# Calculated minimum direct gaps of crystals of space group P2_1/c

My calculations with LDA in CP2K gave the minimum direct gaps of the 12 crystals of space group P2_1/c shown in the table. For the geometry of each crystal I used structures relaxed earlier with HSE06+D3. The mean atomic mass in the table is not a result of my calculations. It follows directly from the formula of each crystal.

| crystal | mean atomic mass (u) | minimum direct gap (eV) |
|---|---|---|
| ZnH6C2 | 10.6 | 4.460 |
| HgH6C2 | 25.6 | 4.196 |
| CdH6C2 | 15.8 | 3.891 |
| MgH6C2 | 6.0 | 3.598 |
| H2C4NO | 10.0 | 3.196 |
| H2C4SN | 12.0 | 2.952 |
| H2SeC4N | 17.9 | 2.801 |
| HC2 | 8.3 | 2.587 |
| H3C5 | 7.9 | 2.547 |
| H3SeC4 | 16.3 | 2.524 |
| H7C11N | 8.1 | 2.189 |
| H2C5S2N2 | 14.0 | 1.793 |

At the top of the range for minimum direct gap is ZnH6C2 with 4.460 eV, and at the bottom is H2C5S2N2 with 1.793 eV. Comparing the minimum direct gap with the mean atomic mass, I did not see a consistent pattern in these crystals. I also looked at the series ZnH6C2 4.460 eV, CdH6C2 3.891 eV, HgH6C2 4.196 eV. Here a single element is replaced by the next one down its group, but the minimum direct gap goes up at some steps and down at others.